Set: 12 crystals of the NiAs type. Quantities: lattice parameter c and volume per atom. Source: CHGNet 0.3.0 calculations in the chgnet package.

\begin{tabular}{lrr}
\hline
crystal & c (Å) & volume per atom (Å³) \\
\hline
MoN & 5.709 & 10.20 \\
FeSi & 6.956 & 11.41 \\
FeS & 5.075 & 12.08 \\
HfC & 5.823 & 13.23 \\
ZnS & 5.905 & 16.78 \\
CoSn & 4.918 & 16.93 \\
NiSb & 5.216 & 17.59 \\
FeTe & 5.097 & 18.39 \\
CrSe & 6.208 & 19.26 \\
GaAs & 6.799 & 20.32 \\
CuBi & 5.106 & 21.75 \\
PdBi & 5.778 & 23.22 \\
\hline
\end{tabular}

Of all entries, FeSi shows the largest lattice parameter c, 6.956 Å. At the other end is CoSn, with 4.918 Å. No clear trend links the lattice parameter c to the volume per atom here.